A table of lattice parameter a and formation energy for crystals with the zinc-blende structure

We begin with a table of 9 crystals with the zinc-blende structure and their lattice parameter a and formation energy. The values come from calculations with PBE, carried out in GPAW 26.7.0. The column with the mean atomic mass is not calculated. Its values follow from the formula of each crystal.

\begin{tabular}{lrrr}
\hline
crystal & mean atomic mass (u) & a (Å) & formation energy (eV/atom) \\
\hline
TiSb & 84.81 & 6.258 & 0.24 \\
GeTe & 100.11 & 6.742 & 0.16 \\
TlAs & 139.65 & 6.341 & 0.10 \\
GaBi & 139.35 & 6.442 & -0.01 \\
BAs & 42.87 & 4.815 & -0.02 \\
NaS & 27.52 & 6.340 & -0.10 \\
InAs & 94.87 & 6.173 & -0.25 \\
GaAs & 72.32 & 5.768 & -0.35 \\
AlAs & 50.95 & 5.736 & -0.49 \\
\hline
\end{tabular}

The lattice parameter a ranges from 4.815 Å for BAs to 6.742 Å for GeTe. If we compare the mean atomic mass with the lattice parameter a, we see a general tendency for a higher mean atomic mass to come with a larger lattice parameter a. The tendency is not without exceptions. Compare GaAs with NaS: the mean atomic mass of GaAs, 72.32 u, is higher than the 27.52 u of NaS, and yet the lattice parameter a of GaAs, 5.768 Å, is smaller than that of NaS, 6.340 Å. A clear trend appears in BAs 4.815 Å, AlAs 5.736 Å, GaAs 5.768 Å, InAs 6.173 Å, TlAs 6.341 Å, where only one element changes down a group: the lattice parameter a increases from each crystal to the next. If we take the 5 crystals that contain arsenic, their mean lattice parameter a is 5.767 Å. For the remaining crystals it is 6.446 Å.